# Calculated values of formation energy, density and lattice parameter a across crystals of space group P-6m2 that contain nitrogen

For 12 crystals of space group P-6m2 that contain nitrogen, the formation energy, density and lattice parameter a were calculated with SCAN using VASP 6.6.1, and the results are collected in the table below. The mean atomic mass column is taken from the formula rather than from the calculations.

```
crystal   formation energy (eV/atom)  density (g/cm³)   a (Å)  mean atomic mass (u)
ScV2IN2                       −0.821             6.00  3.1563                    50
ZrHfN2                        −1.953            10.57  3.1513                    74
ScV2BrN2                      −1.056             5.44  3.1046                    42
HfNbN2                        −1.542            11.21  3.0375                    75
HfTiN2                        −1.875            10.09  3.0341                    64
HfMoN2                        −0.995            11.81  2.9661                    76
TaNbN2                        −1.330            11.66  2.9368                    75
TaRuN2                        −0.122            12.29  2.9249                    78
TaMoN2                        −0.800            12.18  2.8975                    76
TaWN2                         −0.662            15.69  2.8869                    98
W3Mo2N5                       −0.228            13.34  2.8467                    81
V2W3N5                        −0.669            12.62  2.8194                    72
```

The highest formation energy in the table belongs to TaRuN2, at −0.122 eV/atom, and the lowest to ZrHfN2, at −1.953 eV/atom. On the whole, the density tends to rise with the formation energy. The tendency does not hold for ScV2IN2 and HfNbN2. The formation energy is −0.821 eV/atom for ScV2IN2 and −1.542 eV/atom for HfNbN2, while the density is 6.00 g/cm³ and 11.21 g/cm³ respectively, so the density of ScV2IN2 is lower. The 4 crystals that contain hafnium have a mean formation energy of −1.591 eV/atom, compared with −0.711 eV/atom for the rest.